# Crystals of space group I-42d: volume per atom and density

This table covers volume per atom and density for 9 crystals of space group I-42d. The numbers come from calculations. They were run in SIESTA 5.4.2 with LDA. The mean atomic mass comes straight from the chemical formula. It is not part of the calculations.

```
crystal  volume per atom (Å³)  mean atomic mass (u)  density (g/cm³)
InAlN2                   12.5                    42             5.66
ZnSiAs2                  20.9                    61             4.83
LiAlTe2                  28.7                    72             4.18
Ga2SbP                   23.6                    73             5.14
SiPbP2                   21.5                    74             5.74
GaAuS2                   20.6                    83             6.68
GaCuTe2                  26.7                    97             6.05
TlCuSe2                  25.1                   106             7.05
InCuTe2                  29.3                   108             6.14
```

The top value of the density belongs to TlCuSe2: 7.05 g/cm³. The bottom value belongs to LiAlTe2: 4.18 g/cm³. The density tends to follow the mean atomic mass. Crystals whose mean atomic mass is higher mostly have a density that is higher.

An exception is LiAlTe2 compared with InAlN2. Its mean atomic mass is higher: 72 u versus 42 u. Its density is lower: 4.18 g/cm³ versus 5.66 g/cm³. LiAlTe2 is the less dense crystal, although its atoms are heavier. The volume per atom settles it. It is 28.7 Å³ for LiAlTe2 and 12.5 Å³ for InAlN2. Density equals mean atomic mass over volume per atom. The larger volume outweighs the larger mass. Consider the crystals that contain copper. There are 3 of them. On average their density is 6.41 g/cm³, against 5.37 g/cm³ for the others.